Computed band gap, formation energy and volume per atom for a set of crystals that contain mercury

The following table summarises calculated band gap, formation energy and volume per atom for 8 crystals that contain mercury, obtained with PBE+D3 in GPAW. The mean atomic mass listed in the table is obtained from the formula, not from the calculations.

```
crystal,band gap (eV),formation energy (eV/atom),volume per atom (Å³),mean atomic mass (u)
CdHgI4 (P-4m2),1.562,-0.69,41.545,136.8
HgZnTe2 (P3m1),0.000,-0.26,31.525,130.3
Ca2CdHgS4 (P3m1),0.993,-1.19,28.160,65.2
CaHg (CsCl type),0.000,-0.56,26.480,120.3
ZnHg3S4 (P-43m),0.163,-0.39,24.092,99.4
Zn2CdHgS4 (P3m1),0.788,-0.65,22.328,71.5
Zn3HgS4 (P-43m),1.346,-0.72,20.929,65.6
Be2CdHgS4 (P3m1),1.186,-0.66,19.399,57.4
```

Among all entries, the largest volume per atom is found for CdHgI4 and the smallest volume per atom for Be2CdHgS4, with values of 41.545 Å³ and 19.399 Å³ respectively. On the whole, the volume per atom follows the mean atomic mass, with crystals of higher mean atomic mass mostly showing a larger volume per atom. Comparing ZnHg3S4 with Ca2CdHgS4 shows a departure from the tendency: ZnHg3S4 has the higher mean atomic mass (99.4 u versus 65.2 u) but the smaller volume per atom (24.092 Å³ versus 28.160 Å³). The 5 crystals that contain sulfur have a mean volume per atom of 22.982 Å³, while the mean for the remaining crystals is 33.183 Å³.